# Band gaps of crystals that contain oxygen

The table holds calculated band gaps of 16 crystals that contain oxygen. Method: PBE+U. Program: SIESTA. Before these calculations, the structures had been relaxed with PBE. The mean atomic mass comes from the formula, not from the calculations.

| crystal | mean atomic mass (u) | band gap (eV) |
|---|---|---|
| Sr2TiSnO6 (I4/m) | 43.8 | 2.785 |
| SiGeO4 (Pmn2_1) | 27.5 | 2.338 |
| La2TiZnO6 (R-3) | 48.7 | 3.451 |
| ZrHfO4 (Pban) | 55.6 | 4.180 |
| MnO2 (Pnma) | 29.0 | 1.781 |
| MgTi2GeO6 (R3) | 28.9 | 1.988 |
| SnO2 (Pbcn) | 50.2 | 0.755 |
| TaAgO3 (R3c) | 67.4 | 1.879 |
| Sr2ZrTiO6 (P4mm) | 41.0 | 2.225 |
| KTaO3 (R3m) | 53.6 | 2.081 |
| TiSiN2O (P2_1) | 24.0 | 2.567 |
| HfTiO4 (I-4m2) | 48.4 | 2.658 |
| TiSi2GeN4O2 (P1) | 26.5 | 2.842 |
| ZrSiN2O (P2_1) | 32.7 | 3.027 |
| HfSiN2O (P2_1) | 50.1 | 3.524 |
| SiGeO4 (Fmmm) | 27.5 | 3.709 |

ZrHfO4 has the largest band gap in the table, 4.180 eV. The smallest band gap belongs to SnO2, with 0.755 eV. The band gap and the mean atomic mass show no clear relation in this table. Of the crystals in the table, 3 contain hafnium. Mean band gap of this group: 3.454 eV. Mean band gap of the others: 2.418 eV.